**The band gaps of crystals of four elements**

The following table summarises calculated band gaps for 7 crystals of four elements, obtained with PBE+D3(BJ) in CP2K 2026.2. The crystal structures used here had been relaxed beforehand with PBEsol. Unlike the other columns, the mean atomic mass does not come from the calculations. It is fixed by the formula of each crystal.

| crystal | structure | band gap (eV) | mean atomic mass (u) |
|---|---|---|---|
| GaB3SbAs3 | R3m | 0.170 | 56.08 |
| Si2Ge3SnN8 | Pm | 2.337 | 36.06 |
| Ga4SbAs2P | P-42m | 0.167 | 72.68 |
| SiGeSn2O8 | Pm | 1.511 | 38.84 |
| Na2Li2SeO | R3m | 1.677 | 25.81 |
| Ag2P2Te3S3 | Cm | 0.225 | 75.67 |
| AgSbSeO | P3m1 | 0.000 | 81.15 |

On the whole, the mean atomic mass runs against the band gap, with crystals of larger band gap mostly showing a lower mean atomic mass. Comparing Si2Ge3SnN8 with Na2Li2SeO shows a departure from the tendency: Si2Ge3SnN8 has the larger band gap (2.337 eV versus 1.677 eV) but the higher mean atomic mass (36.06 u versus 25.81 u). Taking the 3 crystals that contain antimony as one group, their mean band gap comes to 0.112 eV, against 1.438 eV for all other crystals in the table. The band gap ranges from 0.000 eV for AgSbSeO to 2.337 eV for Si2Ge3SnN8.

As a rule, PBE+D3(BJ) underestimates band gaps relative to measurement.